### Crystals that contain oxygen: formation energy, maximum atomic spin moment and mean nearest-neighbour distance

This table brings together 12 crystals that contain oxygen and their formation energy, maximum atomic spin moment and mean nearest-neighbour distance. The numbers come from PBE calculations run in VASP 6.6.1.

| crystal | structure | formation energy (eV/atom) | max. spin moment of an atom (μB) | mean nearest-neighbour distance (Å) |
|---|---|---|---|---|
| TiTa2NbO8 | Pmmm | −2.7057 | 0.4 | 2.0155 |
| Li3AlNi3O8 | R-3m | −1.5427 | 0.5 | 1.9564 |
| Ca2NbRuO6 | P4/mmm | −2.3340 | 0.9 | 2.1060 |
| ZrTi2VO8 | Cmm2 | −2.9161 | 0.9 | 1.9261 |
| V2CdGeO6 | R3 | −1.8169 | 1.4 | 1.9237 |
| NbVO4 | P-42_1m | −2.5425 | 1.7 | 1.9831 |
| LaCo2BO6 | R32 | −1.6243 | 1.9 | 1.7368 |
| Cs6Cr2O5 | Cm | −1.2634 | 1.9 | 2.3943 |
| LiMnO2 | R3m | −1.7351 | 3.7 | 2.0600 |
| FeSbO3 | R3m | −1.2369 | 3.7 | 1.9499 |
| LaCrFeO4 | R3m | −2.0655 | 3.8 | 2.0273 |
| LiMnC2O6 | R32 | −1.5222 | 3.8 | 1.4692 |

In this table, the formation energy and the mean nearest-neighbour distance show no clear relation to each other.